A table of maximum zone-centre phonon frequency without LO shift and mean nearest-neighbour distance for crystals of space group P6_3/mmc

Below are the maximum zone-centre phonon frequency without LO shift and mean nearest-neighbour distance of 8 crystals of space group P6_3/mmc. None of these numbers comes from experiment. They were all calculated in VASP at the r2SCAN+D3(BJ) level.

| crystal | max. phonon at Γ, no LO shift (cm⁻¹) | mean nearest-neighbour distance (Å) |
|---|---|---|
| GeC | 869.1 | 1.85 |
| MoS2 | 475.8 | 2.40 |
| VS2 | 450.1 | 2.35 |
| WS2 | 443.6 | 2.41 |
| TaS2 | 407.1 | 2.47 |
| MoSe2 | 356.6 | 2.53 |
| WSe2 | 310.9 | 2.53 |
| VTe2 | 297.4 | 2.71 |

The mean nearest-neighbour distance and the maximum zone-centre phonon frequency without LO shift tend to move in opposite directions in this table. A crystal with a larger mean nearest-neighbour distance will most often have a lower maximum zone-centre phonon frequency without LO shift. A few may break the pattern. Not every pair follows the trend. For MoS2 the mean nearest-neighbour distance is 2.40 Å and the maximum zone-centre phonon frequency without LO shift is 475.8 cm⁻¹. For VS2 they are 2.35 Å and 450.1 cm⁻¹. So MoS2 has the larger mean nearest-neighbour distance, but its maximum zone-centre phonon frequency without LO shift is higher. Start with the extremes. VTe2 has the largest mean nearest-neighbour distance in the table, at 2.71 Å. GeC has the smallest, at 1.85 Å.